Density of states near the Fermi level and work function across films with (110) faces, computed values

The values in the table are computed ones: the density of states near the Fermi level and work function of 14 films with (110) faces, from r2SCAN+rVV10 runs in VASP 6.6.1. We did not relax the structures with the same method. They had been relaxed with r2SCAN before these calculations.

```
crystal        crystal structure    film  DOS within 0.2 eV of the Fermi level (states/eV per atom)  work function (eV)
Ta(110)                      bcc   7.0 Å                                                      1.265                4.94
AlRu(110)              CsCl type  16.8 Å                                                      0.828                4.86
WAs(110)                  I4_1md   5.9 Å                                                      0.533                4.54
TiFe(110)              CsCl type   4.1 Å                                                      1.315                4.39
CdO(110)               rock salt   5.0 Å                                                      0.274                4.91
TiVCN(110)                P4/mmm  10.4 Å                                                      0.584                3.80
Cr2In(110)                I4/mmm   4.3 Å                                                      0.756                4.88
Al3Ru2(110)               I4/mmm   4.3 Å                                                      0.814                4.69
ZnRu2Ge(110)              P4/mmm   6.3 Å                                                      1.137                4.77
TiRu(110)              CsCl type  12.9 Å                                                      0.567                4.62
NbAlRu2(110)              P4/mmm   8.7 Å                                                      0.498                4.65
Al2NiRh(110)              P4/mmm   8.3 Å                                                      0.436                4.90
NiIrSiGe(110)               Pmm2   6.8 Å                                                      0.389                4.79
NbRh(110)                 P4/mmm  10.0 Å                                                      0.935                4.45
```

We looked for a trend between the density of states near the Fermi level and the work function here and found none worth stating. The density of states near the Fermi level spans the range from 0.274 states/eV per atom for CdO(110) to 1.315 states/eV per atom for TiFe(110).